## Computed band gap on the k-point mesh, volume per atom and lattice parameter c for crystals of space group P4bm

For 11 crystals of space group P4bm, we calculated the band gap on the k-point mesh, volume per atom and lattice parameter c. The calculations used PBE+U and were carried out in VASP 6.6.1. A gap below 0.1 eV counts as zero.

```
crystal     gap on the k-point mesh (eV)  volume per atom (Å³)  c (Å)
Ba2CrSn2O8                           0.1                 18.46  5.850
Li2MnN2O8                            0.1                 11.26  4.640
V2Tl2FeO8                            0.6                 17.98  5.676
Na2MnP2O8                            0.8                 13.18  5.024
V2MnTl2O8                            1.1                 17.74  5.728
Sr2MnGe2O8                           1.2                 15.07  5.284
Ca2MnGe2O8                           1.5                 14.24  5.128
V3In2O8                              2.0                 17.88  5.673
Na2V3O8                              2.0                 15.91  5.142
K2V3O8                               2.1                 17.23  5.501
V3Tl2O8                              2.1                 18.00  5.698
```

The 6 crystals that contain vanadium have a mean band gap on the k-point mesh of 1.7 eV. The others average 0.7 eV. There is no clear link between the band gap on the k-point mesh and the volume per atom in these crystals.